# Formation energy and mean nearest-neighbour distance for a set of crystals that contain silicon

The values below are calculated, not measured. They give the formation energy and mean nearest-neighbour distance of 6 crystals that contain silicon, from rev-vdW-DF2 runs in CP2K 2026.2.

| crystal | structure | formation energy (eV/atom) | mean nearest-neighbour distance (Å) |
|---|---|---|---|
| Zr3HfSi2Ge2 | Pm | -0.84 | 2.6604 |
| Hf3Si2Ge4 | C222 | -0.44 | 2.7313 |
| RuWSi | half-Heusler | -0.11 | 2.5174 |
| Si3Ge5Sn2 | I-4m2 | 0.09 | 2.5016 |
| Si2GeC | P-4m2 | 0.31 | 2.0876 |
| SiPbC2 | P-6m2 | 1.59 | 1.9935 |

The formation energy is highest for SiPbC2 (1.59 eV/atom) and lowest for Zr3HfSi2Ge2 (-0.84 eV/atom). Crystals with a higher formation energy mostly have a smaller mean nearest-neighbour distance. There are exceptions. Compare Hf3Si2Ge4 and Zr3HfSi2Ge2: formation energy -0.44 eV/atom and -0.84 eV/atom, mean nearest-neighbour distance 2.7313 Å and 2.6604 Å. Here the crystal with the higher formation energy has the larger mean nearest-neighbour distance, against the trend.